For this exercise we calculated the lattice parameter a and band gap of 10 crystals of space group Fmm2 with r2SCAN+D3(BJ), using VASP 6.6.1, and collected the results in the table. Unlike the other values, the mean atomic mass needs no calculation beyond the formula.

```json
[
  {"crystal": "ZrHf2TiBr4N4", "mean atomic mass (u)": 72.64, "a (Å)": 7.039, "band gap (eV)": 1.76},
  {"crystal": "AlB7As8", "mean atomic mass (u)": 43.88, "a (Å)": 6.914, "band gap (eV)": 0.67},
  {"crystal": "Al2B2P3N", "mean atomic mass (u)": 22.81, "a (Å)": 6.582, "band gap (eV)": 0.35},
  {"crystal": "AlB7P8", "mean atomic mass (u)": 21.90, "a (Å)": 6.586, "band gap (eV)": 0.78},
  {"crystal": "B6SbN7", "mean atomic mass (u)": 20.33, "a (Å)": 6.582, "band gap (eV)": 0.00},
  {"crystal": "InB6N7", "mean atomic mass (u)": 19.84, "a (Å)": 6.448, "band gap (eV)": 3.40},
  {"crystal": "Al2B2PN3", "mean atomic mass (u)": 18.57, "a (Å)": 5.982, "band gap (eV)": 1.04},
  {"crystal": "ScB6N7", "mean atomic mass (u)": 14.85, "a (Å)": 6.127, "band gap (eV)": 2.09},
  {"crystal": "AlB6N7", "mean atomic mass (u)": 13.56, "a (Å)": 6.466, "band gap (eV)": 3.72},
  {"crystal": "AlB7N8", "mean atomic mass (u)": 13.42, "a (Å)": 5.172, "band gap (eV)": 4.29}
]
```

The lattice parameter a ranges from 5.172 Å for AlB7N8 to 7.039 Å for ZrHf2TiBr4N4. In most cases, the crystal with the larger lattice parameter a also has the higher mean atomic mass. AlB6N7 and Al2B2PN3 go against this. The lattice parameter a is larger for AlB6N7 (6.466 Å) than for Al2B2PN3 (5.982 Å), whereas the mean atomic mass of AlB6N7, 13.56 u, is lower than that of Al2B2PN3, 18.57 u.